Band gap, elastic constant C44 and shear modulus across crystals that contain oxygen

Below are 6 crystals that contain oxygen. The band gap, elastic constant C44 and shear modulus in the table come from PBE calculations run in the unnamed code.

| crystal | band gap (eV) | C44 (GPa) | shear modulus (GPa) |
|---|---|---|---|
| CaWO4 (I4_1/amd) | 4.41 | 18 | 25 |
| YTlO3 (R32) | 1.06 | 34 | 38 |
| ZnIn2SiO6 (P-6m2) | 0.00 | 51 | 18 |
| Sr2ZrRuO6 (P4/mmm) | 0.00 | 67 | 83 |
| BaZrO3 (cubic perovskite) | 3.18 | 83 | 92 |
| Al3GaO6 (R3) | 4.55 | 110 | 127 |

The extremes of the elastic constant C44 are Al3GaO6 at 110 GPa and CaWO4 at 18 GPa. There is a tendency for the elastic constant C44 to be higher where the shear modulus is higher. Compare CaWO4 with ZnIn2SiO6: at 25 GPa against 18 GPa, the shear modulus of CaWO4 is higher, while its elastic constant C44 of 18 GPa is lower than the 51 GPa of ZnIn2SiO6.